### Worked example: mean nearest-neighbour distance and surface energy of films that contain niobium

We start with a table of 7 films that contain niobium. Its columns show the mean nearest-neighbour distance and surface energy, each calculated with UPET at the PET-OMAD-S level.

| crystal | crystal structure | film | mean nearest-neighbour distance (Å) | surface energy (J/m²) |
|---|---|---|---|---|
| TaNbSe8(100) | P422 | 6.0 Å | 2.4411 | 0.1 |
| NbS2(101) | rutile | 8.7 Å | 2.3370 | 0.6 |
| NbAl12(001) | Im-3 | 11.4 Å | 2.7207 | 1.3 |
| Ta2Nb2BC(10-10) | P-3m1 | 5.4 Å | 2.2293 | 2.5 |
| NbMoN2(11-20) | P-6m2 | 4.3 Å | 2.0638 | 2.5 |
| NbW2CN2(100) | C2 | 12.1 Å | 2.1244 | 3.1 |
| TaNbN2(100) | Imm2 | 8.7 Å | 2.1038 | 3.3 |

The mean nearest-neighbour distance and the surface energy tend to move in opposite directions in this table, although not without exception. Compare NbW2CN2(100) with NbMoN2(11-20). Although NbW2CN2(100) has the larger mean nearest-neighbour distance of the two (2.1244 Å and 2.0638 Å), its surface energy of 3.1 J/m² is higher than the 2.5 J/m² of NbMoN2(11-20). Among the crystals in the table, 3 contain nitrogen. Their mean surface energy is 3.0 J/m², whereas the mean for the others is 1.1 J/m². The highest surface energy in this table is that of TaNbN2(100), 3.3 J/m², while the lowest is that of TaNbSe8(100), 0.1 J/m².